# Change in volume per atom, density of states near the Fermi level and distance to the site's neighbours of point defects in crystals that contain vanadium

We calculate the change in volume per atom, density of states near the Fermi level and distance to the site's neighbours of 8 point defects in crystals that contain vanadium with LDA, using GPAW 26.7.0, and collect the results in the table below.

| crystal | crystal structure | defect | change in volume (%) | DOS within 0.4 eV of the Fermi level (states/eV per atom) | mean distance to neighbours (Å) |
|---|---|---|---|---|---|
| VSi2 | P6_222 | 16.7% Ge | 2.228 | 0.468 | 2.574 |
| V3Pt | Pm-3n | 16.7% Hf | 7.059 | 1.127 | 2.816 |
| VCrWN3 | P3m1 | 16.7% C | 0.323 | 0.478 | 2.077 |
| HfV2 | cubic Laves | 12.5% W | −1.589 | 1.606 | 2.937 |
| VB2 | P6/mmm | P-doped, cell of 24 atoms | 4.143 | 0.437 | 1.848 |
| VPtSi | half-Heusler | 25% Al | 0.700 | 0.823 | 2.517 |
| Ta5VC6 | P-3m1 | 20% W | −1.174 | 0.379 | 2.163 |
| TaVC2 | R-3m | Ti-doped, cell of 28 atoms | −0.823 | 0.406 | 2.145 |

The density of states near the Fermi level ranges from 0.379 states/eV per atom for Ta5VC6 with 20% W to 1.606 states/eV per atom for HfV2 with 12.5% W. The data show a broad trend in which the distance to the site's neighbours is larger where the density of states near the Fermi level is higher. The tendency does not hold for VCrWN3 with 16.7% C and Ta5VC6 with 20% W. With a density of states near the Fermi level of 0.478 states/eV per atom, VCrWN3 with 16.7% C exceeds Ta5VC6 with 20% W (0.379 states/eV per atom) in this respect, but its distance to the site's neighbours of 2.077 Å is smaller than that of Ta5VC6 with 20% W, which is 2.163 Å.